PET-OMat-S calculations with UPET were performed for 13 crystals that contain antimony, and the resulting bulk modulus and volume per atom are given in the table.

```
crystal              bulk modulus (GPa)  volume per atom (Å³)
Mn3Ga2Co6Sb (P-3m1)               182.6                 12.26
Li2TaSbO6 (R-3)                   144.2                 10.80
Mn3NiSb3As5 (Pm)                  117.4                 17.79
Pt4Bi3Sb5 (R3)                     91.5                 24.56
AlGa4SbAs4 (Imm2)                  57.5                 24.94
Al6BiSbAs4 (C222)                  57.4                 26.09
Al6Sb3As2P (Cm)                    57.2                 26.28
In4SbAsP2 (P-42m)                  48.4                 29.64
In4SbAs3 (P3m1)                    43.5                 31.39
AlGa2InSb4 (P-4m2)                 41.8                 31.64
Ga3InSb4 (I-42m)                   41.6                 31.56
Ga3In5Sb8 (I-4m2)                  38.1                 34.07
MgSb2 (P2_1/m)                     33.3                 27.31
```

A broad inverse correlation between volume per atom and bulk modulus is observed, with a larger volume per atom mostly going together with a lower bulk modulus. This tendency is not followed by AlGa2InSb4 and MgSb2. Although the volume per atom of AlGa2InSb4 is larger (31.64 Å³ against 27.31 Å³), its bulk modulus of 41.8 GPa is higher than the 33.3 GPa of MgSb2. Among the crystals listed, Ga3In5Sb8 exhibits the largest volume per atom, at 34.07 Å³, while Li2TaSbO6 exhibits the smallest, at 10.80 Å³.